Each row gives one of 18 crystals of four elements, with the longitudinal speed of sound, density and elastic constant C13 calculated with r2SCAN in VASP.

| crystal | longitudinal speed of sound (km/s) | density (g/cm³) | C13 (GPa) |
|---|---|---|---|
| AlInB2N4 (P-4m2) | 9.335 | 5.049 | 165.2 |
| Sc2AlInN4 (P-4m2) | 7.227 | 4.367 | 138.7 |
| GaBiTeO6 (P312) | 5.813 | 7.204 | 99.1 |
| Mg2AlCuS4 (I-42m) | 6.275 | 2.720 | 60.9 |
| Be4CdSe3S2 (I-4m2) | 5.736 | 4.144 | 57.7 |
| TiCdCu2Se4 (I-42m) | 4.056 | 5.368 | 57.1 |
| Cu2HgSiSe4 (I-42m) | 4.044 | 6.182 | 56.5 |
| BeAg2PbS4 (I-42m) | 4.056 | 5.325 | 56.0 |
| Ga2CdSiAs4 (I-42m) | 4.921 | 5.140 | 52.0 |
| Mg2AlCuSe4 (I-42m) | 4.739 | 3.962 | 50.1 |
| GaIn2Sb2P (I-4m2) | 4.189 | 5.331 | 40.6 |
| GaCdAsSe (R3m) | 4.248 | 5.466 | 36.5 |
| GaIn2Bi2P (I-4m2) | 3.453 | 6.520 | 35.7 |
| Al3GaSbAs3 (R3m) | 5.420 | 4.229 | 33.5 |
| GaHgSbS (R3m) | 3.690 | 6.383 | 30.9 |
| Al2GaBiAs2 (P3m1) | 4.572 | 5.193 | 29.7 |
| InCdAsTe (R3m) | 3.636 | 5.632 | 29.4 |
| CsKCdSe2 (P-4m2) | 3.000 | 4.132 | 19.0 |

At 9.335 km/s, the longitudinal speed of sound of AlInB2N4 is the highest in the table. That of CsKCdSe2, at 3.000 km/s, is the lowest. Where the longitudinal speed of sound is higher, the elastic constant C13 is usually higher as well. Al3GaSbAs3 runs against this: its longitudinal speed of sound is higher than that of Cu2HgSiSe4 (5.420 km/s against 4.044 km/s), yet its elastic constant C13 is lower (33.5 GPa against 56.5 GPa). A mean longitudinal speed of sound of 6.261 km/s holds for the 6 crystals that contain aluminium, and one of 4.237 km/s for the others.

The calculations do not establish that each of these crystals can be made, and some exist only on paper.